# Maximum gap near the Fermi level and maximum atomic spin moment of nitrogen interstitials

Listed are 10 nitrogen interstitials together with their maximum gap near the Fermi level and maximum atomic spin moment. The values were calculated in SIESTA with PBE. The calculations start from structures that had already been relaxed at the PBEsol level.

```
crystal,crystal structure,defect,max. gap near the Fermi level (eV),max. spin moment of an atom (μB)
BN,wurtzite,"N interstitial, cell of 37 atoms",3.3,0.5
Ge3N4,P31c,"N interstitial, cell of 29 atoms",0.8,0.4
Hf2SN2,Immm,"N interstitial, cell of 26 atoms",1.5,0.4
Si3N4,P6_3/m,"N interstitial, cell of 29 atoms",1.9,0.4
Hf3Ge3N8,R3,"N interstitial, cell of 29 atoms",1.0,0.4
GaN,R-3m,"N interstitial, cell of 29 atoms",1.0,0.3
ScAlIn2N4,C2/m,"N interstitial, cell of 33 atoms",0.8,0.3
RbC2N3,Pbcm,"N interstitial, cell of 25 atoms",3.1,0.3
ScAlN2,P4/mmm,"N interstitial, cell of 33 atoms",0.3,0.3
Hf3N4,I-43d,"N interstitial, cell of 29 atoms",2.1,0.2
```

The maximum gap near the Fermi level does not appear to follow the maximum atomic spin moment in any systematic way for the crystals listed here.